For 14 crystals of space group P3m1 that contain phosphorus, the Poisson's ratio, basal-plane lattice thermal conductivity at 300 K and lattice parameter a were calculated with PET-MAD-S 1.6, using UPET. The results are given in the following table.

| crystal | Poisson's ratio | basal-plane lattice thermal conductivity at 300 K (W/(m K)) | a (Å) |
|---|---|---|---|
| ScAlP2 | 0.390 | 15 | 4.0232 |
| In3SbAsP | 0.303 | 13 | 4.3570 |
| In6SbAs3P2 | 0.302 | 13 | 4.2973 |
| AlIn2AsP2 | 0.292 | 36 | 4.1161 |
| GaIn2P3 | 0.278 | 38 | 4.0673 |
| Al2InAsP2 | 0.276 | 30 | 4.0206 |
| Al3SbAsP | 0.265 | 36 | 4.0745 |
| Al2GaSbP2 | 0.264 | 36 | 4.0141 |
| Al6SbAs3P2 | 0.263 | 41 | 4.0100 |
| Ga2InP3 | 0.260 | 41 | 3.9589 |
| Al3Ga3AsP5 | 0.248 | 50 | 3.8780 |
| Al2BSbP2 | 0.240 | 74 | 3.8126 |
| Al2BAsP2 | 0.234 | 64 | 3.7069 |
| B3SbAsP | 0.180 | 196 | 3.4370 |

The highest Poisson's ratio in the table is that of ScAlP2, at 0.390, and the lowest is that of B3SbAsP, at 0.180. A higher basal-plane lattice thermal conductivity at 300 K mostly goes together with a lower Poisson's ratio in this table. One departure from this concerns AlIn2AsP2 and Al2InAsP2. Although the basal-plane lattice thermal conductivity at 300 K of AlIn2AsP2 is higher, at 36 W/(m K) against 30 W/(m K), its Poisson's ratio is higher, at 0.292 against 0.276. The 3 crystals that contain boron have a mean Poisson's ratio of 0.218. The others have a mean of 0.286.